## Crystals of space group Immm: maximum instantaneous d-shell moments

For 11 crystals of space group Immm, the table gives maximum instantaneous d-shell moments. The values come from PBEsol+DMFT calculations that I run in w2dynamics 1.1.5 on the bands of Quantum ESPRESSO 7.5. Before these calculations, PBEsol serves to relax the crystal structures. DMFT describes the paramagnet at 600 K. I include the mean atomic mass for comparison, but it comes straight from the formula, not from the calculations.

```
crystal,mean atomic mass (u),max. instantaneous moment of a d shell (μB)
VAu2,148.3,2.76
VAg2,88.9,3.08
MnCu2,60.7,3.62
VCo2,56.3,1.86
Co3P4,43.0,1.38
Mn5CoSi6,41.8,2.17
Mn3P4,41.2,3.65
Cr3P4,40.0,1.96
Mn3Al4,39.0,2.86
Ca2CuO3,31.9,0.90
Mn3C4,30.4,3.07
```

Ca2CuO3 has the smallest maximum instantaneous d-shell moment, 0.90 μB, and Mn3P4 the largest, 3.65 μB. Here the maximum instantaneous d-shell moment and the mean atomic mass seem unrelated, at least in any way the table makes clear. Mn5CoSi6 has a maximum instantaneous d-shell moment of 2.17 μB and Mn3P4 one of 3.65 μB, although their mean atomic mass is almost the same (41.8 u and 41.2 u).